Calculations with PBEsol in VASP were performed for 7 point defects in crystals that contain iron, and the resulting maximum atomic spin moment and density of states near the Fermi level are collected in the table below.

| crystal | crystal structure | defect | max. spin moment of an atom (μB) | DOS within 0.4 eV of the Fermi level (states/eV per atom) |
|---|---|---|---|---|
| FeNiB2 | Amm2 | Co-doped, cell of 24 atoms | 0.79 | 0.46 |
| Zr2GaFe3 | P6_3/mmc | Sn-doped, cell of 36 atoms | 1.51 | 0.72 |
| Li2Fe2AsP | P4mm | As vacancy, cell of 23 atoms | 1.80 | 0.54 |
| YFe3 | R-3m | 11.1% Co | 2.13 | 1.05 |
| Fe5Co2Ni3 | P2/m | 10% Pt | 2.62 | 0.98 |
| FeCo | CsCl type | Sb-doped, cell of 32 atoms | 2.73 | 0.97 |
| FeCo2Ge | Heusler | Al-doped, cell of 32 atoms | 2.78 | 1.07 |

The largest maximum atomic spin moment in the table is found for Al-doped FeCo2Ge (2.78 μB), the smallest for Co-doped FeNiB2 (0.79 μB). A larger maximum atomic spin moment tends to go with a higher density of states near the Fermi level in this table.

This does not hold for Sb-doped FeCo and YFe3 with 11.1% Co. The maximum atomic spin moment of Sb-doped FeCo is larger (2.73 μB against 2.13 μB), but its density of states near the Fermi level is lower (0.97 states/eV per atom against 1.05 states/eV per atom). Averaged over the 3 crystals that contain cobalt, the maximum atomic spin moment is 2.71 μB, and averaged over the others, 1.56 μB.